Sheets that contain indium: minimum direct gap, ionisation energy and electron affinity

The following data cover 7 sheets that contain indium. Their minimum direct gap, ionisation energy and electron affinity were calculated with PBE0@PBE, using GPAW. All crystal structures were relaxed beforehand with PBE+D3(BJ).

```
crystal                      form  minimum direct gap (eV)  ionisation energy (eV)  electron affinity (eV)
Ga5In3Se8            single layer                      3.2                     6.6                   3.432
In8Te2Se5S           single layer                      2.9                     6.7                   3.731
In3Se2S              single layer                      3.2                     6.9                   3.838
InS         turned 180°, S over S                      3.0                     7.0                   4.064
In2SeS               single layer                      3.2                     6.4                   3.096
InSe                     4 layers                      2.5                     6.1                   3.679
InTe                     2 layers                      2.1                     5.6                   3.558
```

There is a general tendency for a larger electron affinity to be accompanied by a higher ionisation energy. Compare InSe with Ga5In3Se8: the electron affinity is 3.679 eV for InSe and 3.432 eV for Ga5In3Se8, so larger for InSe, whereas the ionisation energy of InSe, 6.1 eV, is lower than that of Ga5In3Se8, 6.6 eV. At 4.064 eV, the electron affinity of InS is the largest in the table. The electron affinity of In2SeS, at 3.096 eV, is the smallest.